This table gathers the degree of spin polarisation near the Fermi level and net spin moment per atom of 12 crystals that contain lanthanum, all computed at the PBE level with Quantum ESPRESSO.

| crystal | structure | degree of spin polarisation (%) | net moment per atom (μB) |
|---|---|---|---|
| LaMnSi2 | Cmcm | 20 | 0.478 |
| LaLu2TiO6 | P3m1 | 100 | 0.100 |
| LaCrSO2 | P4/mmm | 92 | 0.594 |
| LaYTi2O6 | Pm | 98 | 0.200 |
| La2Co3 | Cmce | 29 | 0.415 |
| LaCo2As2 | I4/mmm | 1 | 0.349 |
| LaMnFeGe2 | I-4m2 | 27 | 0.511 |
| LaTiO3 | P3m1 | 99 | 0.200 |
| La2CoO4 | I4/mmm | 68 | 0.248 |
| LaRuBi2O6 | R3 | 98 | 0.100 |
| LaCrPO | P4/nmm | 29 | 0.569 |
| La2CrFeO6 | P4/mmm | 10 | 0.609 |

A mean net spin moment per atom of 0.591 μB is found for the 3 entries that contain chromium, compared with 0.289 μB for the rest. A larger net spin moment per atom usually goes along with a lower degree of spin polarisation near the Fermi level, although the pattern is not strict. The tendency does not hold everywhere. For LaCrSO2, the net spin moment per atom is 0.594 μB, above the 0.349 μB of LaCo2As2, but the degree of spin polarisation near the Fermi level of LaCrSO2, 92 %, is higher than that of LaCo2As2, 1 %. Not every crystal in this list is known to be obtainable, and calculations of this sort cannot decide the question. A few exist only on paper.